# Computed minimum direct gap and effective hole mass, crystals of four elements

For 7 crystals of four elements, the table gives the minimum direct gap and effective hole mass as calculated with r2SCAN+D3(BJ) in the unnamed plane-wave code. We relax the crystal structures with PBE before these calculations. The mean atomic mass needs no calculation, since the formula fixes it.

```
crystal      structure  minimum direct gap (eV)  hole mass (mₑ)  mean atomic mass (u)
Lu4NbAlO10          Cc                      3.9            4.39                 61.23
YAlGa2N4            Pm                      2.5            2.75                 38.92
Na2Nb2S3O3          R3                      1.5            0.91                 37.60
Mg3Zn4CdO8          Pm                      1.7            0.81                 35.93
Na2Nb2Se3O3         R3                      1.0            0.66                 51.67
Sc2AlInN4           Cm                      2.0            0.53                 35.97
Zn2Cd2Te3Se        R3m                      0.9            0.26                102.17
```

In most cases, a larger effective hole mass goes together with a larger minimum direct gap. Compare Na2Nb2S3O3 with Sc2AlInN4: Na2Nb2S3O3 has the larger effective hole mass, 0.91 mₑ against 0.53 mₑ, while its minimum direct gap of 1.5 eV is smaller than the 2.0 eV of Sc2AlInN4. The table places Lu4NbAlO10 at one end of the minimum direct gap range, with 3.9 eV, and Zn2Cd2Te3Se at the other, with 0.9 eV. A mean minimum direct gap of 2.8 eV holds for the 3 crystals that contain aluminium, against 1.3 eV for the remaining ones.

These results say nothing about whether every crystal here can actually be made. Some exist only on paper.